The following table collects calculated change in volume per atom and substitution energy for 12 yttrium-doped crystals. We obtain them with PBEsol in VASP 6.6.1.

\begin{tabular}{lrrrr}
\hline
crystal & crystal structure & defect & change in volume (\%) & substitution energy (eV) \\
\hline
Zr3HfS8 & Pm & Y-doped, cell of 24 atoms & 1.6 & 0.28 \\
Zr2SiGeO8 & I-4 & Y-doped, cell of 24 atoms & 2.8 & 2.06 \\
KLaSiS4 & P2\_1/m & Y-doped, cell of 28 atoms & -0.9 & 0.35 \\
ScAlO3 & Pnma & Y-doped, cell of 40 atoms & 1.3 & -0.08 \\
GdB3O6 & C2/c & Y-doped, cell of 40 atoms & -0.5 & -0.13 \\
MgZn3O4 & P3m1 & Y-doped, cell of 32 atoms & 3.6 & -0.59 \\
ZrHfO4 & Pc & Y-doped, cell of 24 atoms & 2.4 & 2.40 \\
BaSi2 & P6/mmm & Y-doped, cell of 36 atoms & -1.9 & 0.14 \\
Ti2AlNi2Sb & R3m & Y-doped, cell of 24 atoms & 3.2 & 0.59 \\
Ga2O3 & R-3c & Y-doped, cell of 40 atoms & 2.8 & -3.23 \\
BaSnO3 & cubic perovskite & Y-doped, cell of 35 atoms & 1.2 & -0.13 \\
Sr2ZrTiO6 & I4/m & Y-doped, cell of 40 atoms & 1.9 & 2.96 \\
\hline
\end{tabular}

We find no clear pattern between the substitution energy and the change in volume per atom in these crystals. If we average over the 3 crystals that contain silicon, we obtain a change in volume per atom of 0.0 %. The remaining crystals give 1.9 %. Of all entries, Y-doped MgZn3O4 has the largest change in volume per atom, at 3.6 %, and Y-doped BaSi2 the smallest change in volume per atom, at -1.9 %.